Sheets that contain bismuth: energy above the bulk and band gap

Below are r2SCAN+rVV10 results for 10 sheets that contain bismuth. The calculations were run in the unnamed plane-wave code and give the energy above the bulk and band gap of each crystal.

| crystal | form | energy above the bulk (J/m²) | band gap (eV) |
|---|---|---|---|
| AgBiP2Se6 | 3 layers | 0.28 | 1.7 |
| Bi2Te3 | single layer | 0.30 | 1.3 |
| Bi3SbTe5Se | single layer | 0.30 | 1.1 |
| Bi4Sb2Te8S | single layer | 0.29 | 0.9 |
| PbBi2Te4 | 2 layers | 0.29 | 0.9 |
| Bi3SbTe6 | 2 layers | 0.30 | 0.8 |
| LaBiI2O2 | 3 layers | 0.31 | 0.8 |
| BiSb5Te6Se3 | 2 layers | 0.30 | 0.6 |
| GeBiSbTe4 | single layer | 0.34 | 0.6 |
| Cu2Bi2SeSO2 | 3 layers | 2.63 | 0.0 |

Band gap and energy above the bulk tend to move in opposite directions. Where the band gap is larger, the energy above the bulk is usually lower. An example against the trend is Bi2Te3. Its band gap of 1.3 eV exceeds the 0.9 eV of Bi4Sb2Te8S. Its energy above the bulk of 0.30 J/m² is nonetheless higher than that of Bi4Sb2Te8S, which is 0.29 J/m². The tendency also fails for LaBiI2O2 compared with BiSb5Te6Se3. The band gap is 0.8 eV for LaBiI2O2 and 0.6 eV for BiSb5Te6Se3, so LaBiI2O2 has the larger band gap. The energy above the bulk is 0.31 J/m² for LaBiI2O2 and 0.30 J/m² for BiSb5Te6Se3, so that of LaBiI2O2 is higher. Of the crystals listed, 7 contain tellurium. These have a mean energy above the bulk of 0.30 J/m², compared with 1.07 J/m² for the remainder.